## Results for films with (100) faces: mean nearest-neighbour distance, electron affinity and ionisation energy

Here we report calculated mean nearest-neighbour distance, electron affinity and ionisation energy for 9 films with (100) faces. All values come from PBEsol calculations run in VASP.

| crystal | crystal structure | film | mean nearest-neighbour distance (Å) | electron affinity (eV) | ionisation energy (eV) |
|---|---|---|---|---|---|
| Li2AgF6(100) | P4_2/mnm | 9.5 Å | 1.89 | 8.53 | 8.81 |
| CuAgO(100) | P4_322 | 13.2 Å | 1.90 | 5.41 | 5.44 |
| ZrSiS(100) | P4/nmm | 7.0 Å | 2.51 | 4.76 | 4.77 |
| Al3Ga2As3P2(100) | Imm2 | 5.9 Å | 2.40 | 5.13 | 5.26 |
| YSc4N5(100) | C2/m | 13.9 Å | 2.14 | 3.60 | 3.85 |
| SiGeO4(100) | Pmn2_1 | 8.4 Å | 1.75 | 5.82 | 6.90 |
| In2AgAsSe2(100) | I-4m2 | 4.3 Å | 2.54 | 4.31 | 4.64 |
| Al3SbAs2(100) | Imm2 | 8.3 Å | 2.48 | 4.25 | 5.22 |
| ZrHfO4(100) | Cmmm | 10.2 Å | 2.01 | 4.51 | 7.00 |

Crystals with a higher ionisation energy tend to have a smaller mean nearest-neighbour distance, though not necessarily without exceptions. One departure concerns ZrSiS(100) and YSc4N5(100). With 4.77 eV, ZrSiS(100) has a higher ionisation energy than YSc4N5(100) with 3.85 eV, but its mean nearest-neighbour distance is larger: 2.51 Å compared with 2.14 Å.